A computational survey of density, minimum optical phonon frequency and formation energy in crystals of space group Cm that contain tellurium

For 9 crystals of space group Cm that contain tellurium, the table lists the density, minimum optical phonon frequency and formation energy as computed with PET-OMAD-S. I ran all calculations in UPET.

| crystal | density (g/cm³) | min. optical phonon at Γ (cm⁻¹) | formation energy (eV/atom) |
|---|---|---|---|
| Mg2Zn2Te3S | 4.431 | 39.20 | -0.70 |
| In3SbTe5Se | 6.714 | 28.90 | -0.24 |
| Zn4TeSe3 | 5.478 | 45.52 | -0.59 |
| Sc2Sb2Te5Se | 5.889 | 47.90 | -0.69 |
| GeSnSb4Te8 | 6.323 | -53.44 | -0.05 |
| In2Sb2Te5Se | 6.673 | 37.22 | -0.21 |
| Mg6TeSe2S3 | 2.886 | 40.18 | -1.24 |
| Zn3Cd3Te5S | 5.689 | 28.12 | -0.41 |
| Zn6TeS5 | 4.577 | 44.18 | -0.72 |

Sc2Sb2Te5Se shows the highest minimum optical phonon frequency in the table, 47.90 cm⁻¹, while GeSnSb4Te8 shows the lowest, -53.44 cm⁻¹. Crystals with a higher formation energy tend to have a lower minimum optical phonon frequency. Compare Sc2Sb2Te5Se and Mg6TeSe2S3. The formation energy of Sc2Sb2Te5Se is higher (-0.69 eV/atom against -1.24 eV/atom), but its minimum optical phonon frequency is higher (47.90 cm⁻¹ against 40.18 cm⁻¹), contrary to the tendency.

In the phonon frequencies I list in this table, a negative value stands for an imaginary frequency, which indicates that the structure is not stable in this form.